The table we put together listed the change in volume per atom, distance to the site's neighbours and maximum gap near the Fermi level of 6 gallium-doped crystals, all calculated with r2SCAN+rVV10 in VASP 6.6.1.

```
crystal,crystal structure,defect,change in volume (%),mean distance to neighbours (Å),max. gap near the Fermi level (eV)
SnSb2Te4,R-3m,"Ga-doped, cell of 28 atoms",-2.443,3.04,0.27
HfPt2SnSe8,P2/m,"Ga-doped, cell of 24 atoms",-1.512,2.62,0.31
Si3Ge4Sn,P-43m,"Ga-doped, cell of 32 atoms",-1.496,2.41,0.52
SnPS3,R-3,"Ga-doped, cell of 30 atoms",-1.461,2.73,0.64
ZnCdHgS3,C2,"Ga-doped, cell of 24 atoms",-0.302,2.32,0.79
ScGeBiTe4,R3m,"Ga-doped, cell of 28 atoms",1.962,3.25,0.40
```

For maximum gap near the Fermi level, the range ran from 0.27 eV for Ga-doped SnSb2Te4 up to 0.79 eV for Ga-doped ZnCdHgS3. There was a rough trend: a larger change in volume per atom tended to come with a larger maximum gap near the Fermi level. An exception we marked was Ga-doped ScGeBiTe4. Its change in volume per atom of 1.962 % was larger than the -1.461 % of Ga-doped SnPS3, but its maximum gap near the Fermi level of 0.40 eV came out smaller than the 0.64 eV of Ga-doped SnPS3. Ga-doped HfPt2SnSe8 and Ga-doped Si3Ge4Sn had nearly the same change in volume per atom, -1.512 % and -1.496 %, but clearly different maximum gaps near the Fermi level, 0.31 eV and 0.52 eV.